**Computed maximum atomic spin moment and gap between filled and empty levels for point defects in crystals that contain silicon**

The following table gives calculated maximum atomic spin moment and gap between filled and empty levels for 15 point defects in crystals that contain silicon. The calculations used PBEsol and were carried out in the unnamed plane-wave code.

```
crystal	crystal structure	defect	max. spin moment of an atom (μB)	gap between filled and empty levels (eV)
ZrHfSi2O8	C2/m	Si vacancy, cell of 35 atoms	1.3	0.75
Y2Si2O7	P2_1/m	Sb-doped, cell of 44 atoms	0.2	0.63
TiSiGeSnO8	Imm2	P-doped, cell of 36 atoms	0.4	0.57
SiO2	I-42d	Bi-doped, cell of 48 atoms	0.2	0.43
TiSiO4	P2	N-doped, cell of 36 atoms	0.5	0.41
SiSnSe2S2	C2	10% Cl	0.1	0.15
ZrSiO4	I4_1/a	Sb-doped, cell of 48 atoms	0.2	0.10
Cu2SiS3	Cc	25% V	1.0	0.07
Fe4Si3Ge	R3	Si-on-Fe antisite (next to 6 Fe, 1 Ge and 6 Si), cell of 32 atoms	0.4	0.00
Si3N4	P31c	far pair of Re dopants, cell of 28 atoms	0.5	0.00
Si5GeN8	I-4	Al-doped, cell of 56 atoms	0.0	0.00
Si2GeN4	P2_1/m	Si vacancy (site 2 of 2), cell of 41 atoms	0.7	0.00
ZnCu2SiS4	Pmn2_1	Sb-doped, cell of 32 atoms	0.1	0.00
SiGe4	I-4m2	Mn-doped, cell of 30 atoms	3.0	0.00
MgSiO3	Cmcm	Ga-doped, cell of 30 atoms	0.1	0.00
```

The gap between filled and empty levels and the maximum atomic spin moment of these crystals do not follow each other in any clear way. The maximum atomic spin moment spans a range from 0.0 μB for Al-doped Si5GeN8 up to 3.0 μB for Mn-doped SiGe4.